# Calculated distance to the site's neighbours and change in volume per atom for copper-doped crystals

Values of distance to the site's neighbours and change in volume per atom for 17 copper-doped crystals follow. They were calculated with PBEsol in VASP 6.6.1.

| crystal | crystal structure | defect | mean distance to neighbours (Å) | change in volume (%) |
|---|---|---|---|---|
| SnTe | rock salt | Cu-doped, cell of 32 atoms | 2.9459 | −0.6 |
| AgAu | R-3m | Cu-doped, cell of 32 atoms | 2.8302 | −0.8 |
| Mg3AlPt2 | Fd-3m | Cu-doped, cell of 24 atoms | 2.7892 | −0.3 |
| NbAl2Ru | I-4m2 | Cu-doped, cell of 32 atoms | 2.7601 | 0.2 |
| Sc2Ni2BiSb | R3m | Cu-doped, cell of 24 atoms | 2.6808 | 0.7 |
| CaMgS2 | R-3m | Cu-doped, cell of 28 atoms | 2.5737 | −1.1 |
| CoSi | P2_13 | Cu-doped, cell of 32 atoms | 2.5396 | 0.9 |
| Zn3Hg2Te3S2 | R3m | Cu-doped, cell of 30 atoms | 2.5135 | −1.3 |
| NbCr2 | cubic Laves | Cu-doped, cell of 24 atoms | 2.4845 | −0.1 |
| Pd2Si | antifluorite | Cu-doped, cell of 24 atoms | 2.4407 | −0.4 |
| CsCo2As2 | I4/mmm | Cu-doped, cell of 25 atoms | 2.3660 | 1.5 |
| CdHgS2 | R3m | Cu-doped, cell of 28 atoms | 2.2752 | −3.0 |
| CsCdF3 | cubic perovskite | Cu-doped, cell of 40 atoms | 2.0991 | −2.4 |
| NiCO3 | R-3c | Cu-doped, cell of 40 atoms | 2.0909 | 0.5 |
| Sr2MgSO6 | Fm-3m | Cu-doped, cell of 40 atoms | 2.0862 | 0.6 |
| MgZnO2 | Pm | Cu-doped, cell of 24 atoms | 1.9829 | −0.3 |
| MgZn5O6 | C222 | Cu-doped, cell of 24 atoms | 1.9774 | −0.3 |

No clear link between change in volume per atom and distance to the site's neighbours appears in these data. Of all entries, Cu-doped SnTe has the largest distance to the site's neighbours and Cu-doped MgZn5O6 the smallest distance to the site's neighbours, at 2.9459 Å and 1.9774 Å. Mean distance to the site's neighbours: 2.0343 Å for the 4 crystals that contain oxygen, 2.5614 Å for the rest.